This entry collects volume per atom and maximum atomic spin moment of 6 elemental crystals. We calculated everything with WC, using Quantum ESPRESSO.

```
crystal  structure  volume per atom (Å³)  max. spin moment of an atom (μB)
Ni             bcc                 10.49                              0.57
Ni             hcp                 10.39                              0.63
Ni             fcc                 10.44                              0.70
Co             bcc                 10.64                              1.80
Co           Fd-3m                 11.00                              1.85
Fe             bcc                 10.91                              2.20
```

On the whole, crystals with a larger maximum atomic spin moment also have a larger volume per atom, though not every pair follows this. Ni (hcp) and Ni (bcc) don't fit this. The maximum atomic spin moment of Ni (hcp) is larger (0.63 μB vs. 0.57 μB), but its volume per atom of 10.39 Å³ is smaller than the 10.49 Å³ of Ni (bcc).